Listed below are the density and volume per atom of 10 crystals of space group P6_3mc, as calculated with PBEsol in the unnamed code. Unlike the other columns, the mean atomic mass was not calculated but taken from the formula.

| crystal | density (g/cm³) | volume per atom (Å³) | mean atomic mass (u) |
|---|---|---|---|
| BN | 3.52 | 5.9 | 12.41 |
| H4NF | 1.03 | 10.0 | 6.17 |
| LiF | 2.15 | 10.0 | 12.97 |
| ScHO2 | 3.15 | 10.3 | 19.49 |
| SiC | 3.22 | 10.3 | 20.05 |
| GaN | 6.11 | 11.4 | 41.87 |
| ZnS | 4.21 | 19.2 | 48.72 |
| SrO | 4.36 | 19.8 | 51.81 |
| LiCl | 1.75 | 20.1 | 21.20 |
| PbS | 7.57 | 26.3 | 119.63 |

Across the table, a larger volume per atom is mostly found in crystals whose mean atomic mass is higher. For ZnS and LiCl the tendency is reversed: mean atomic mass 48.72 u against 21.20 u, volume per atom 19.2 Å³ against 20.1 Å³, so ZnS has the higher mean atomic mass but the smaller volume per atom.